Minimum direct gaps of crystals that contain germanium

The minimum direct gaps of 9 crystals that contain germanium were calculated with SIESTA 5.4.2 at the PBE level and are collected in the table. Unlike the other columns, the mean atomic mass comes straight from the formula rather than from the calculations.

```
crystal      structure  minimum direct gap (eV)  mean atomic mass (u)
Si3Ge3N8          Imm2                      2.0                 29.59
MgZnGe2O4         P3m1                      1.2                 37.37
Si2GeSn3O12         P2                      1.9                 37.61
SiGeO4            P6_3                      4.0                 27.45
SrMoGeO6          P312                      1.9                 39.13
GeO2              Fddd                      2.8                 34.88
SiGe              Amm2                      0.6                 50.36
Hf3GeO8             C2                      4.8                 61.34
GeO2              Pbcn                      1.3                 34.88
```

We see no obvious link between mean atomic mass and minimum direct gap in this set. Hf3GeO8 has the largest minimum direct gap in the table (4.8 eV), and SiGe the smallest minimum direct gap (0.6 eV).